The table lists the formation energy, minimum direct gap and density of 14 crystals of three elements, calculated with WC in SIESTA 5.4.2. The column of mean atomic mass follows from composition alone.

```
crystal	mean atomic mass (u)	formation energy (eV/atom)	minimum direct gap (eV)	density (g/cm³)
WPbO4 (I4_1/a)	75.8	-1.9661	3.187	8.4
ZrCoBi (half-Heusler)	119.7	-0.3968	1.606	10.3
ZnCd5Te6 (P31m)	116.1	-0.2540	0.900	5.9
TaNbN2 (Cm)	75.5	-1.5326	0.703	11.7
MgPb2Br6 (P-3m1)	102.0	-1.2302	2.854	5.6
Li2PbO2 (C2/c)	50.6	-1.4939	2.414	5.7
Y3GaN4 (R-3m)	49.1	-1.6043	1.325	6.2
CdPbS2 (P3m1)	95.9	-0.5107	1.786	5.5
Sr2Br2O (Cmmm)	70.2	-2.6193	3.490	4.6
LiNbO3 (R-3)	29.6	-2.6843	3.848	4.4
Pb5Se2S3 (R-3m)	129.0	-0.6239	0.325	7.9
Mg3ZnF8 (C2/m)	24.2	-3.3273	5.864	3.5
CdSiO3 (R32)	37.7	-1.9220	2.105	6.1
LaYO3 (P3m1)	55.2	-3.7100	4.342	6.2
```

The formation energy ranges from -3.7100 eV/atom for LaYO3 to -0.2540 eV/atom for ZnCd5Te6. Across the table, the minimum direct gap generally falls as the formation energy rises. The tendency does not hold for CdPbS2 and TaNbN2. Although CdPbS2 has the higher formation energy, -0.5107 eV/atom compared with -1.5326 eV/atom, its minimum direct gap of 1.786 eV is larger than the 0.703 eV of TaNbN2. For the 6 crystals that contain oxygen, the mean formation energy is -2.3993 eV/atom. For the remaining crystals it is -1.1850 eV/atom.